## Crystals that contain nitrogen: band gap, density and formation energy

This memo reports band gap, density and formation energy for 14 crystals that contain nitrogen. All values come from r2SCAN+rVV10 calculations in VASP.

| crystal | band gap (eV) | density (g/cm³) | formation energy (eV/atom) |
|---|---|---|---|
| BN (P-6m2) | 4.889 | 2.35 | -1.452 |
| B4AsN3 (Amm2) | 0.277 | 3.03 | -0.364 |
| ScBN2 (R3m) | 2.860 | 3.48 | -0.867 |
| GaB2N3 (Fmm2) | 3.309 | 3.62 | -0.977 |
| Ti2AlN (P6_3/mmc) | 0.000 | 4.36 | -1.338 |
| ZrSi3GeSnN8 (Pm) | 2.409 | 4.60 | -0.799 |
| YSc4GaN6 (Cm) | 0.809 | 4.99 | -1.835 |
| YGaN2 (P3m1) | 1.234 | 5.25 | -1.077 |
| InBSbN (P3m1) | 0.000 | 6.20 | 0.200 |
| Ga2InBN4 (P3m1) | 1.385 | 6.46 | -0.178 |
| ZrCrCN (R3m) | 0.000 | 6.46 | -0.970 |
| La3InN (Pm-3m) | 0.000 | 6.75 | -1.096 |
| TaMo3N2 (C2/m) | 0.000 | 11.25 | -0.565 |
| TaN (NiAs type) | 0.000 | 15.06 | -1.156 |

TaN has the highest density in the table, at 15.06 g/cm³, and BN the lowest, at 2.35 g/cm³. Crystals with a higher density mostly have a smaller band gap. The trend fails for Ga2InBN4 against Ti2AlN: Ga2InBN4 leads in density (6.46 g/cm³ against 4.36 g/cm³), but its band gap is larger (1.385 eV against 0.000 eV).